The table below holds the minimum optical phonon frequency, transverse speed of sound and shear modulus of 12 crystals of three elements. All values were calculated with PBEsol in the unnamed code.

\begin{tabular}{lrrrr}
\hline
crystal & structure & min. optical phonon at Γ (cm⁻¹) & transverse speed of sound (km/s) & shear modulus (GPa) \\
\hline
Al3As2P & Cmc2\_1 & 74.2 & 3.49 & 40 \\
InCuAg2 & Pmm2 & 72.2 & 1.64 & 27 \\
InNi2Cu & P4/mmm & 125.9 & 2.72 & 71 \\
AlNi5As & P4/mmm & 154.4 & 3.34 & 89 \\
TaNbGe & P3m1 & 133.2 & 1.88 & 38 \\
Hg5Te4Se & R3m & 15.9 & 1.32 & 14 \\
LuTaO4 & Pnc2 & 91.3 & 1.95 & 36 \\
ZrHfN2 & P4/nmm & 115.6 & 3.95 & 166 \\
TiTa2N & P4/nmm & 70.9 & 2.39 & 73 \\
AlGaS3 & R-3 & 87.3 & 3.33 & 41 \\
Zn3Te2Se & P3m1 & 27.4 & 2.11 & 25 \\
TaW2Mo & Heusler & 168.5 & 2.69 & 121 \\
\hline
\end{tabular}

On the whole, the shear modulus rises with the minimum optical phonon frequency, though not in every case. A counterexample is TaNbGe, whose minimum optical phonon frequency of 133.2 cm⁻¹ is higher than the 70.9 cm⁻¹ of TiTa2N, while its shear modulus, 38 GPa, is lower than the 73 GPa found for TiTa2N.